### Films with (111) faces and their calculated mean nearest-neighbour distance, work function and density of states near the Fermi level

The mean nearest-neighbour distance, work function and density of states near the Fermi level of 7 films with (111) faces, calculated at the PBEsol level with VASP 6.6.1, are listed in the table.

```json
[
  {"crystal": "ScPd3(111)", "crystal structure": "Cu3Au type", "film": "4.6 Å", "mean nearest-neighbour distance (Å)": 2.67, "work function (eV)": 4.6, "DOS within 0.2 eV of the Fermi level (states/eV per atom)": 0.6},
  {"crystal": "Ni3Ge(111)", "crystal structure": "Cu3Au type", "film": "10.2 Å", "mean nearest-neighbour distance (Å)": 2.47, "work function (eV)": 5.0, "DOS within 0.2 eV of the Fermi level (states/eV per atom)": 1.1},
  {"crystal": "LaB6(111)", "crystal structure": "Pm-3m", "film": "11.9 Å", "mean nearest-neighbour distance (Å)": 1.83, "work function (eV)": 4.1, "DOS within 0.2 eV of the Fermi level (states/eV per atom)": 0.1},
  {"crystal": "NiAs2(111)", "crystal structure": "–", "film": "10 Å, As at the surface", "mean nearest-neighbour distance (Å)": 2.47, "work function (eV)": 4.8, "DOS within 0.2 eV of the Fermi level (states/eV per atom)": 0.4},
  {"crystal": "PtRu3(111)", "crystal structure": "Cu3Au type", "film": "6.6 Å", "mean nearest-neighbour distance (Å)": 2.60, "work function (eV)": 5.2, "DOS within 0.2 eV of the Fermi level (states/eV per atom)": 1.2},
  {"crystal": "Mo(111)", "crystal structure": "bcc", "film": "7.2 Å", "mean nearest-neighbour distance (Å)": 2.57, "work function (eV)": 4.2, "DOS within 0.2 eV of the Fermi level (states/eV per atom)": 0.9},
  {"crystal": "AgRu2Ge3(111)", "crystal structure": "–", "film": "14 Å, Ag at the surface", "mean nearest-neighbour distance (Å)": 2.44, "work function (eV)": 4.1, "DOS within 0.2 eV of the Fermi level (states/eV per atom)": 0.5}
]
```

In most cases, the density of states near the Fermi level is higher where the work function is larger. An exception is provided by NiAs2(111) and Mo(111): NiAs2(111) has the larger work function (4.8 eV against 4.2 eV), yet its density of states near the Fermi level is lower (0.4 states/eV per atom against 0.9 states/eV per atom).